Using GPAW with RPBE, the band gaps were calculated for 7 crystals of space group R-3c that contain oxygen. The table shows the results. The crystal structures were relaxed beforehand with PBEsol, a different method from the one used for these values. Mean atomic masses come straight from the formula, not from the calculations.

| crystal | band gap (eV) | mean atomic mass (u) |
|---|---|---|
| Ga2O3 | 2.829 | 37.5 |
| MgCO3 | 5.180 | 16.9 |
| Y2O3 | 4.752 | 45.2 |
| Al2O3 | 6.230 | 20.4 |
| Ba4ZrO6 | 3.330 | 67.0 |
| LiBiO3 | 0.800 | 52.8 |
| Sc2O3 | 4.305 | 27.6 |

At the top of the range of band gap is Al2O3 with 6.230 eV. At the bottom is LiBiO3 with 0.800 eV. A higher mean atomic mass mostly goes with a smaller band gap in this table. Y2O3 goes against this tendency. Its mean atomic mass is higher than that of Ga2O3 (45.2 u against 37.5 u), yet its band gap, 4.752 eV, is larger than the 2.829 eV of Ga2O3.